Crystals of space group R-3m: mean nearest-neighbour distance, minimum direct gap and density

This table collects calculated values for 8 crystals of space group R-3m. The properties shown are mean nearest-neighbour distance, minimum direct gap and density, and every value comes from PBEsol calculations in VASP 6.6.1.

```
crystal    mean nearest-neighbour distance (Å)  minimum direct gap (eV)  density (g/cm³)
SrZrN2                                   2.353                      0.6              6.0
HfSn3S8                                  2.556                      0.7              4.8
Li4AsF                                   2.160                      1.3              2.6
Y2Al3N5                                  2.163                      1.5              5.1
CsRbH2                                   3.019                      2.3              3.2
KClF2                                    2.082                      3.5              2.7
Zr3Hf2O10                                2.178                      3.7              8.2
CsLuCl4                                  2.767                      4.9              4.2
```

Of all the crystals in the table, CsRbH2 has the largest mean nearest-neighbour distance, at 3.019 Å, and KClF2 has the smallest mean nearest-neighbour distance, at 2.082 Å. If we compare the density with the mean nearest-neighbour distance, no clear pattern appears. Knowing one of them here does not tell us much about the other.